The table below gives the volume per atom and density of 6 crystals that contain carbon, calculated with PBE in VASP 6.6.1.

| crystal | volume per atom (Å³) | density (g/cm³) |
|---|---|---|
| KC (P-62m) | 35.9 | 1.2 |
| LiSi2C2 (Cm) | 15.1 | 1.9 |
| Si4C (I4_1/a) | 15.9 | 2.6 |
| CO2 (I-42d) | 7.9 | 3.1 |
| Ti2C (Fmmm) | 15.4 | 3.9 |
| Hf3SiC (P6_3/mmc) | 17.0 | 11.3 |

In the table, Hf3SiC has the highest density and KC the lowest density, with values of 11.3 g/cm³ and 1.2 g/cm³ respectively. The density does not follow the volume per atom in any clear way here. Density, in g/cm³, is 1.6605 times the mean atomic mass in u divided by the volume per atom in Å³.